Calculated longitudinal speed of sound, mean nearest-neighbour distance and elastic constant C44 of crystals of space group P4/mmm

The table below lists the longitudinal speed of sound, mean nearest-neighbour distance and elastic constant C44 of 7 crystals of space group P4/mmm. All values were calculated with SevenNet-l3i5 in SevenNet.

| crystal | longitudinal speed of sound (km/s) | mean nearest-neighbour distance (Å) | C44 (GPa) |
|---|---|---|---|
| Mg2TeS | 5.0 | 2.7968 | 31 |
| TiInP2 | 5.4 | 2.6193 | 30 |
| Al2CoAg | 5.2 | 2.5626 | 20 |
| Sr2CaTa3O9 | 6.0 | 2.1886 | 28 |
| Ba2NbRuO6 | 6.2 | 2.1882 | 69 |
| NaTi2BiO6 | 6.9 | 2.0958 | 68 |
| La2MgSiO6 | 7.1 | 1.9997 | 97 |

Among these crystals, the elastic constant C44 is highest for La2MgSiO6 and lowest for Al2CoAg, with values of 97 GPa and 20 GPa respectively. There is a general tendency for the elastic constant C44 to be higher where the longitudinal speed of sound is higher. The tendency does not hold for every pair. Compare Sr2CaTa3O9 and Mg2TeS: Sr2CaTa3O9 has the higher longitudinal speed of sound (6.0 km/s against 5.0 km/s), while its elastic constant C44 is lower (28 GPa against 31 GPa).